Minimum direct gap, ionisation energy and electron affinity calculated for single layers

The following table summarizes the minimum direct gap, ionisation energy and electron affinity of 10 single layers, as calculated with VASP at the LDA level. The crystal structures had been relaxed beforehand with rev-vdW-DF2.

```
crystal   minimum direct gap (eV)  ionisation energy (eV)  electron affinity (eV)
Ge2PBr                       1.15                    5.73                    4.58
TlAuI4                       0.74                    6.15                    5.47
GePbS3                       2.12                    6.10                    3.98
GeS                          1.68                    5.14                    3.64
TlI                          2.58                    5.48                    2.90
Sn2AsBr                      0.90                    5.41                    4.83
MoSiH4N2                     1.87                    6.42                    4.77
MoTe2                        1.11                    5.15                    4.05
MoSe2                        1.51                    5.58                    4.07
CdPSe3                       1.50                    5.82                    4.61
```

The smallest minimum direct gap is obtained for TlAuI4, with 0.74 eV, and the largest for TlI, with 2.58 eV. On the whole, crystals with a larger electron affinity are found to have a smaller minimum direct gap. This tendency does not hold for MoSiH4N2 and MoTe2. Although MoSiH4N2 has the larger electron affinity of the two (4.77 eV against 4.05 eV), its minimum direct gap, 1.87 eV, is larger than that of MoTe2, 1.11 eV. For Sn2AsBr and MoSiH4N2, the electron affinity is practically identical, at 4.83 eV and 4.77 eV, whereas the minimum direct gap differs markedly, at 0.90 eV and 1.87 eV.